The table lists volume per atom and density for 11 crystals that contain tantalum, calculated with rSCAN in GPAW. Mean atomic mass needs no calculation. The formula fixes it.

| crystal | structure | mean atomic mass (u) | volume per atom (Å³) | density (g/cm³) |
|---|---|---|---|---|
| Ca2ScTaO6 | Fm-3m | 40.21 | 12.791 | 5.219 |
| TaAl10Cu | R-3 | 42.86 | 15.701 | 4.533 |
| TaAlO4 | P-4m2 | 45.32 | 9.805 | 7.675 |
| LaScTaNbO8 | I-4 | 48.81 | 12.421 | 6.525 |
| LaScTa2O8 | I-4 | 56.15 | 12.433 | 7.499 |
| Ba2ScTaO6 | Fm-3m | 59.66 | 13.981 | 7.085 |
| Ba2TaRuO6 | P4/mmm | 65.27 | 13.425 | 8.073 |
| Ta3Nb3As4C2 | P-3m1 | 95.44 | 15.445 | 10.261 |
| TaW2Mo | Heusler | 161.15 | 16.241 | 16.476 |
| Ta3W | Fm-3m | 181.67 | 17.371 | 17.367 |
| TaW | CsCl type | 182.39 | 16.801 | 18.027 |

The density is highest for TaW at 18.027 g/cm³ and lowest for TaAl10Cu at 4.533 g/cm³. As a rule, the entries with higher mean atomic masses also show higher densities. Ba2ScTaO6 and TaAlO4 go against this: Ba2ScTaO6 has the higher mean atomic mass (59.66 u against 45.32 u), yet its density is lower, 7.085 g/cm³ against 7.675 g/cm³. Ba2ScTaO6 has the heavier atoms but is the less dense of the two. Its atoms take up more room: 13.981 Å³ per atom against 9.805 Å³ for TaAlO4. Density is mean atomic mass over volume per atom, so the larger volume outweighs the extra mass. Mean density: 17.290 g/cm³ for the 3 entries that contain tungsten, 7.109 g/cm³ for the rest.